Calculations with PBE in VASP 6.6.1 give the bulk modulus, volume per atom and density of states near the Fermi level for each of the 8 crystals of space group P-62m in the table.

```
crystal	bulk modulus (GPa)	volume per atom (Å³)	DOS within 0.2 eV of the Fermi level (states/eV per atom)
ZrRuC	247.64	12.745	0.51
Ta2WN3	314.81	11.394	0.50
TaAs	136.79	20.276	0.38
TaP	160.09	18.053	0.35
Pd6SiGe2	160.79	15.056	0.26
ZrTa2N3	278.99	11.938	0.25
PdPtSi	196.76	14.706	0.19
TaN	307.05	11.548	0.10
```

- The highest bulk modulus belongs to Ta2WN3, at 314.81 GPa. The lowest bulk modulus belongs to TaAs, at 136.79 GPa.
- Here the bulk modulus and the volume per atom rank the crystals in opposite directions, with no crystal out of place.
- Among the crystals, 3 contain nitrogen. Their mean bulk modulus is 300.28 GPa, while the other crystals have a mean of 180.41 GPa.

The densities are slightly too low as a rule, since PBE usually gives volumes slightly larger than measured.